Listed here are 8 lead-doped crystals together with their change in volume per atom and distance to the site's neighbours. The calculations used PBE as implemented in the unnamed plane-wave code.

<table>
<tr><th>crystal</th><th>crystal structure</th><th>defect</th><th>change in volume (%)</th><th>mean distance to neighbours (Å)</th></tr>
<tr><td>CrAgSe2</td><td>R3m</td><td>Pb-doped, +1% biaxial strain in the (0001) plane, cell of 28 atoms</td><td>3.073</td><td>2.9862</td></tr>
<tr><td>Al5Mo</td><td>R-3c</td><td>Pb-doped, cell of 36 atoms</td><td>2.328</td><td>2.9099</td></tr>
<tr><td>Mg5Al3</td><td>Amm2</td><td>Pb-doped, cell of 64 atoms</td><td>1.175</td><td>3.1599</td></tr>
<tr><td>In4Sb3As</td><td>P-43m</td><td>Pb-doped, cell of 32 atoms</td><td>1.151</td><td>2.9486</td></tr>
<tr><td>YbBiSb</td><td>Amm2</td><td>Pb-doped, cell of 36 atoms</td><td>0.456</td><td>3.5027</td></tr>
<tr><td>ZrTiInN</td><td>P-6m2</td><td>Pb-doped, cell of 32 atoms</td><td>0.430</td><td>3.1105</td></tr>
<tr><td>Cs2Tl2Cl3F3</td><td>R3m</td><td>Pb-doped, cell of 30 atoms</td><td>0.246</td><td>2.6703</td></tr>
<tr><td>Li2Mg</td><td>Cmcm</td><td>Pb-doped, cell of 36 atoms</td><td>-0.617</td><td>3.1347</td></tr>
</table>

Of all entries, Pb-doped YbBiSb has the largest distance to the site's neighbours (3.5027 Å) and Pb-doped Cs2Tl2Cl3F3 the smallest (2.6703 Å). Distance to the site's neighbours does not follow change in volume per atom in any clear way here.